## Mean nearest-neighbour distance, density of states near the Fermi level, formation energy and density across a set of crystals of three elements

In the following table, 7 crystals of three elements are compared by their mean nearest-neighbour distance, density of states near the Fermi level, formation energy and density. These values come from calculations with PBEsol in VASP.

| crystal | structure | mean nearest-neighbour distance (Å) | DOS within 0.2 eV of the Fermi level (states/eV per atom) | formation energy (eV/atom) | density (g/cm³) |
|---|---|---|---|---|---|
| Cd4SnTe5 | R-3m | 2.9973 | 0.19 | -0.2826 | 7.23 |
| RbAsTe2 | P4/mbm | 2.9820 | 0.70 | -0.2157 | 5.09 |
| ZnTlPt2 | P4/mmm | 2.7162 | 0.45 | -0.1774 | 16.78 |
| Ni2PdPt | Pmm2 | 2.5563 | 1.72 | -0.0083 | 13.66 |
| CrMoN2 | P-3m1 | 2.0531 | 0.65 | -0.6563 | 8.24 |
| NaCoO2 | Pmmn | 1.9543 | 0.77 | -1.2584 | 4.95 |
| LiNiO2 | P-4m2 | 1.8458 | 0.61 | -1.0791 | 4.15 |

- Of the crystals in the table, ZnTlPt2 has the highest density, at 16.78 g/cm³, and LiNiO2 has the lowest density, at 4.15 g/cm³.
- Crystals with a higher formation energy mostly have a higher density as well, although this is a tendency and not a strict rule.
- RbAsTe2 and CrMoN2 go against this tendency. RbAsTe2 has the higher formation energy of the two (-0.2157 eV/atom against -0.6563 eV/atom), but its density (5.09 g/cm³) is lower than that of CrMoN2 (8.24 g/cm³).